### Data set of band gap, volume per atom and density for crystals that contain iodine

Each row of the table is one of 10 crystals that contain iodine, and the columns give the band gap, volume per atom and density. All values come from calculations with r2SCAN+rVV10, run in the unnamed code.

<table>
<tr><th>crystal</th><th>band gap (eV)</th><th>volume per atom (Å³)</th><th>density (g/cm³)</th></tr>
<tr><td>NaI (zinc blende)</td><td>4.35</td><td>43.30</td><td>2.87</td></tr>
<tr><td>KI (rock salt)</td><td>4.58</td><td>42.99</td><td>3.21</td></tr>
<tr><td>PbI2 (CdI2 type)</td><td>2.58</td><td>42.34</td><td>6.03</td></tr>
<tr><td>ZrSnI6 (R-3)</td><td>1.20</td><td>39.49</td><td>5.11</td></tr>
<tr><td>HgI2 (2H-MoS2 type)</td><td>0.66</td><td>35.86</td><td>7.01</td></tr>
<tr><td>MgI2 (CdI2 type)</td><td>4.09</td><td>34.18</td><td>4.50</td></tr>
<tr><td>CrI3 (BiI3 type)</td><td>1.32</td><td>34.11</td><td>5.27</td></tr>
<tr><td>BeI2 (Ibam)</td><td>4.23</td><td>33.99</td><td>4.28</td></tr>
<tr><td>CuI (P-3m1)</td><td>2.09</td><td>26.17</td><td>6.04</td></tr>
<tr><td>CuI (P4/nmm)</td><td>2.01</td><td>26.10</td><td>6.06</td></tr>
</table>

The band gap and the density tend to run in opposite directions here: a larger band gap usually comes with a lower density. CuI (P-3m1) and ZrSnI6 go against this tendency. The band gap of CuI (P-3m1) (2.09 eV) is larger than that of ZrSnI6 (1.20 eV), yet its density (6.04 g/cm³) is higher than the density of ZrSnI6 (5.11 g/cm³).